**Calculated Poisson's ratio, elastic constant C13 and maximum zone-centre phonon frequency without LO shift, crystals of three elements**

For 9 crystals of three elements I ran PET-OMat-S calculations in UPET 0.3.1. The table gives the resulting Poisson's ratio, elastic constant C13 and maximum zone-centre phonon frequency without LO shift.

| crystal | structure | Poisson's ratio | C13 (GPa) | max. phonon at Γ, no LO shift (cm⁻¹) |
|---|---|---|---|---|
| NbInNi2 | P4/mmm | 0.35 | 85.6 | 230 |
| AlNiAg | I4mm | 0.34 | 105.2 | 291 |
| Sc2Pd2Pb | P4/mbm | 0.33 | 60.1 | 224 |
| CdNiTe2 | R-3m | 0.32 | 44.4 | 181 |
| Nb2CrN3 | I4/mmm | 0.32 | 145.1 | 548 |
| Fe4Ni3Pt | P4/mmm | 0.28 | 139.0 | 266 |
| Ti5Al10Mo | P4mm | 0.24 | 73.0 | 343 |
| Ti2PdSi2 | P4/mbm | 0.24 | 103.4 | 471 |
| ZrNbC2 | P-3m1 | 0.23 | 150.4 | 659 |

Of all entries, ZrNbC2 has the highest maximum zone-centre phonon frequency without LO shift (659 cm⁻¹) and CdNiTe2 the lowest (181 cm⁻¹). A higher elastic constant C13 tends to go with a higher maximum zone-centre phonon frequency without LO shift, though not in every case. Compare Fe4Ni3Pt and Ti5Al10Mo. The elastic constant C13 of Fe4Ni3Pt is higher (139.0 GPa against 73.0 GPa), but its maximum zone-centre phonon frequency without LO shift, 266 cm⁻¹, is lower than that of Ti5Al10Mo, 343 cm⁻¹.